## Computed volume per atom, density and formation energy of selected crystals of space group Pmm2

We calculated the volume per atom, density and formation energy of 15 crystals of space group Pmm2 with rVV10 in the unnamed plane-wave code, and the table summarizes the results.

\begin{tabular}{lrrr}
\hline
crystal & volume per atom (Å³) & density (g/cm³) & formation energy (eV/atom) \\
\hline
TiNbMo2Te8 & 27.2 & 6.874 & -0.2901 \\
KSbTeS & 31.7 & 4.196 & -0.4765 \\
GaNiS2Br2 & 22.0 & 4.424 & -0.6316 \\
TiTaMo2O8 & 11.9 & 6.405 & -2.2319 \\
AlGa2BP4 & 22.6 & 2.764 & 0.1294 \\
InB3As2N2 & 15.3 & 4.409 & 0.3845 \\
TiTaMo2Te8 & 27.3 & 7.313 & -0.2589 \\
NbSn2BiO6 & 17.1 & 6.186 & -1.7882 \\
NbPb2SbO6 & 16.8 & 7.173 & -1.7991 \\
AlB3P2N2 & 13.7 & 2.259 & 0.0402 \\
NbPb2BiO6 & 17.4 & 7.768 & -1.8119 \\
TaSn2BiO6 & 17.0 & 7.069 & -1.8334 \\
TiTaMo2Se8 & 22.0 & 6.609 & -0.6843 \\
TiTaMo2S8 & 19.2 & 4.883 & -1.0580 \\
HfTa2GeO8 & 11.9 & 8.607 & -2.6824 \\
\hline
\end{tabular}

Looking at the formation energy column, the largest value is 0.3845 eV/atom for InB3As2N2 and the smallest is −2.6824 eV/atom for HfTa2GeO8. Crystals with a higher formation energy mostly have a lower density, though this is a tendency and not a strict rule.

Compare TiTaMo2Te8 with NbSn2BiO6. Although TiTaMo2Te8 has the higher formation energy (−0.2589 eV/atom versus −1.7882 eV/atom), its density of 7.313 g/cm³ is higher than the 6.186 g/cm³ of NbSn2BiO6. Another exception is found for TiNbMo2Te8 and TiTaMo2S8. With −0.2901 eV/atom, TiNbMo2Te8 has a higher formation energy than TiTaMo2S8 with −1.0580 eV/atom, while the density of TiNbMo2Te8 (6.874 g/cm³) is higher than that of TiTaMo2S8 (4.883 g/cm³). These results do not establish that every crystal listed can be made. Some exist only as computed structures.